Calculated mean nearest-neighbour distance and density are tabulated for 11 crystals of two elements. Calculations were done with CHGNet 0.3.0 in the chgnet package. The mean atomic mass column is fixed by composition and is not a result of the calculations.

```
crystal             mean nearest-neighbour distance (Å)  density (g/cm³)  mean atomic mass (u)
AgBr (rock salt)                                 2.9369            6.154                    94
HfTa3 (Cmmm)                                     2.8632           15.538                   180
AuPt3 (Cu3Au type)                               2.8489           19.860                   196
LiAg (CsCl type)                                 2.7691            5.832                    57
VPt3 (I4/mmm)                                    2.7628           17.612                   159
Al12Mo (Im-3)                                    2.7139            3.228                    32
TiGa3 (I4/mmm)                                   2.7066            6.669                    64
TiRh (P4/mmm)                                    2.7046            8.303                    75
PtSi2 (Pnnm)                                     2.3977            8.600                    84
SiO2 (Pccn)                                      1.6221            2.373                    20
BN (wurtzite)                                    1.5681            3.454                    12
```

A larger mean nearest-neighbour distance mostly goes with a higher mean atomic mass here. The trend is not followed by LiAg and PtSi2. The mean nearest-neighbour distance of LiAg is larger (2.7691 Å, against 2.3977 Å for PtSi2), while the mean atomic mass of LiAg, at 57 u, is lower than the 84 u of PtSi2. One more exception concerns AgBr and AuPt3. The mean nearest-neighbour distance is larger for AgBr (2.9369 Å) than for AuPt3 (2.8489 Å), while the mean atomic mass of AgBr (94 u) is lower than that of AuPt3 (196 u).